Values for change in volume per atom and distance to the site's neighbours of 20 zinc-doped crystals that contain selenium come from PBE+D3(BJ) calculations run in GPAW.

| crystal | crystal structure | defect | change in volume (%) | mean distance to neighbours (Å) |
|---|---|---|---|---|
| Ga2In2SeS3 | P3m1 | Zn-doped, +1.5% biaxial strain in the (0001) plane, cell of 32 atoms | -2.368 | 2.48 |
| Ga3InSe2S2 | P3m1 | Zn-doped, cell of 32 atoms | -2.258 | 2.37 |
| GaInSeS | R3m | Zn-doped, cell of 28 atoms | -2.086 | 2.45 |
| Ga2Tl2TeSe3 | P3m1 | Zn-doped, cell of 32 atoms | -2.025 | 2.53 |
| In4TeSe2S | P3m1 | Zn-doped, cell of 32 atoms | -1.873 | 2.53 |
| Ga4Se3S | P3m1 | Zn-doped, +2% biaxial strain in the (0001) plane, cell of 32 atoms | -1.852 | 2.44 |
| GaIn3Se2S2 | P3m1 | Zn-doped, −3% biaxial strain in the (0001) plane, cell of 32 atoms | -1.742 | 2.48 |
| Al4TeSeS2 | P3m1 | Zn-doped, cell of 32 atoms | -1.651 | 2.42 |
| In2SeS | P-6m2 | Zn-doped, cell of 32 atoms | -1.579 | 2.50 |
| Ga4TeSe2S | P3m1 | Zn-doped, cell of 32 atoms | -1.494 | 2.45 |
| Ga3InSe3S | P3m1 | Zn-doped, cell of 32 atoms | -1.395 | 2.48 |
| AlGaSeS | P3m1 | Zn-doped, cell of 32 atoms | -1.340 | 2.37 |
| Ga2TeSe | P-6m2 | Zn-doped, cell of 32 atoms | -1.326 | 2.56 |
| Ga8Te3Se4S | P3m1 | Zn-doped, cell of 48 atoms | -1.121 | 2.44 |
| GaInSe2 | R3m | Zn-doped, cell of 28 atoms | -1.114 | 2.52 |
| GaIn3Se3S | P3m1 | Zn-doped, cell of 32 atoms | -1.052 | 2.52 |
| Ga4SeS3 | Cm | Zn-doped, cell of 32 atoms | -0.985 | 2.41 |
| GaIn3Se4 | P3m1 | Zn-doped, cell of 32 atoms | -0.919 | 2.53 |
| GaSe | P6_3mc | Zn-doped, cell of 48 atoms | -0.799 | 2.44 |
| Ga2SeS | P-6m2 | Zn-doped, cell of 32 atoms | -0.738 | 2.43 |

Zn-doped Ga2SeS tops the table in change in volume per atom with -0.738 %, while Zn-doped Ga2In2SeS3 sits at the bottom with -2.368 %. The change in volume per atom says little about the distance to the site's neighbours here.